Here are 7 crystals of space group P4/mmm, each with its volume per atom, elastic constant C13 and longitudinal speed of sound as calculated with PBEsol in the unnamed plane-wave code.

```
crystal    volume per atom (Å³)  C13 (GPa)  longitudinal speed of sound (km/s)
LaCd2Ru2B                  17.9         91                               4.973
TiGa2Ag                    15.6         93                               4.985
VCu3                       11.7        142                               5.497
Fe5Ni4Pt                   11.4        167                               5.926
Zr2TiTaN4                  10.9        132                               7.650
Sc3GaN4                    10.8        128                               9.079
Ta2NbVC4                   10.5        140                               7.519
```

- LaCd2Ru2B has the largest volume per atom in the table, at 17.9 Å³. Ta2NbVC4 has the smallest volume per atom, at 10.5 Å³.
- Where the longitudinal speed of sound is higher, the volume per atom is usually smaller.
- Compare Zr2TiTaN4 and Ta2NbVC4. The longitudinal speed of sound is 7.650 km/s for Zr2TiTaN4 and 7.519 km/s for Ta2NbVC4, so Zr2TiTaN4 has the higher longitudinal speed of sound. Still, its volume per atom of 10.9 Å³ is larger than the 10.5 Å³ of Ta2NbVC4.